Table of crystals that contain barium with lattice thermal conductivity at 300 K and volume per atom

The numbers below are calculated, not measured: lattice thermal conductivity at 300 K and volume per atom for 8 crystals that contain barium, obtained with PET-OMAD-S+D3(BJ) in UPET. Keep in mind that the mean atomic mass comes from the formula, not from the calculations.

```
crystal	structure	mean atomic mass (u)	lattice thermal conductivity at 300 K (W/(m K))	volume per atom (Å³)
BaTe	rock salt	132	9.01	39.976
Ba2MgWO6	Fm-3m	58	7.49	12.905
BaF2	fluorite	58	7.14	19.079
BaMg2Sb2	P-3m1	86	6.60	30.123
BaO	P6_3/mmc	77	5.89	23.759
Ba2ZnWO6	Fm-3m	62	4.57	12.983
BaClF	P4/nmm	64	3.51	21.946
BaCl2	fluorite	69	3.38	30.651
```

If you compare the lattice thermal conductivity at 300 K column with the mean atomic mass column, there is no clear pattern between them in this set. The highest lattice thermal conductivity at 300 K in the table belongs to BaTe (9.01 W/(m K)). The lowest belongs to BaCl2 (3.38 W/(m K)).